Calculated values of the band gap, ionisation energy and electron affinity for 7 films that contain oxygen are collected in the table. The calculations used TPSS in VASP. The crystal structures were relaxed beforehand with r2SCAN, a different method from the one used for these values.

```
crystal,crystal structure,film,band gap (eV),ionisation energy (eV),electron affinity (eV)
CsReO4(001),I4_1/amd,14.7 Å,4.30,7.4,3.1
HfSnO4(100),P2_1/m,11.3 Å,2.28,6.9,4.6
SnO2(110),rutile,13.5 Å,1.07,7.5,6.5
HfO2(001),rutile,8.0 Å,3.46,5.2,1.7
LiInO2(110),I4_1/amd,4.6 Å,1.22,4.9,3.7
GeO2(101),rutile,4.8 Å,3.56,8.2,4.6
Cs2O(11-20),R-3m,12.4 Å,0.97,2.0,1.1
```

Of all the crystals listed, SnO2(110) has the largest electron affinity (6.5 eV) and Cs2O(11-20) the smallest (1.1 eV). In most cases, a crystal with a larger electron affinity also has a higher ionisation energy. Against this tendency, HfSnO4(100) has a larger electron affinity than CsReO4(001) (4.6 eV against 3.1 eV) and still a lower ionisation energy (6.9 eV against 7.4 eV).